The table below lists the band gap, ionisation energy and electron affinity of 13 films that contain tellurium, calculated with HSE06 in VASP 6.6.1. All calculations start from geometries relaxed with r2SCAN.

| crystal | crystal structure | film | band gap (eV) | ionisation energy (eV) | electron affinity (eV) |
|---|---|---|---|---|---|
| MgTe(11-20) | wurtzite | 13.8 Å | 3.41 | 6.406 | 2.996 |
| Mg2Cd3Te5(11-20) | R3m | 4.6 Å | 3.06 | 6.125 | 3.062 |
| HgCdTe2(11-20) | P3m1 | 4.6 Å | 2.60 | 5.857 | 3.257 |
| CdPbTeSe(11-20) | R3m | 6.4 Å | 2.30 | 5.384 | 3.080 |
| CdHgTeS(11-20) | P3m1 | 8.7 Å | 1.88 | 6.028 | 4.145 |
| CdPb4Te5(110) | I4/m | 7.1 Å | 1.46 | 4.701 | 3.237 |
| SnPb2Te2Se(100) | Imm2 | 4.4 Å | 1.40 | 4.730 | 3.330 |
| SnTe(110) | rock salt | 4.5 Å | 1.36 | 4.903 | 3.544 |
| SnPbTe2(110) | P4/mmm | 6.4 Å | 1.25 | 4.478 | 3.227 |
| Sc2GeTe3Se(010) | Imm2 | 5.8 Å | 1.15 | 4.984 | 3.830 |
| Sn3Te2Se(010) | C2/m | 13.1 Å | 0.90 | 4.704 | 3.802 |
| Ge2Sb2Te5(010) | Cm | 12.0 Å | 0.82 | 4.783 | 3.967 |
| PbTe(11-20) | NiAs type | 11.2 Å | 0.30 | 4.556 | 4.260 |

The largest band gap in the table belongs to MgTe(11-20), at 3.41 eV. The smallest belongs to PbTe(11-20), at 0.30 eV. A larger band gap generally goes together with a higher ionisation energy in this table.

Comparing CdPb4Te5(110) with Sc2GeTe3Se(010) gives a counterexample. The band gap is larger for CdPb4Te5(110) (1.46 eV against 1.15 eV), while the ionisation energy is lower (4.701 eV against 4.984 eV). The mean band gap is 2.26 eV among the 5 crystals that contain cadmium and 1.32 eV among those that do not.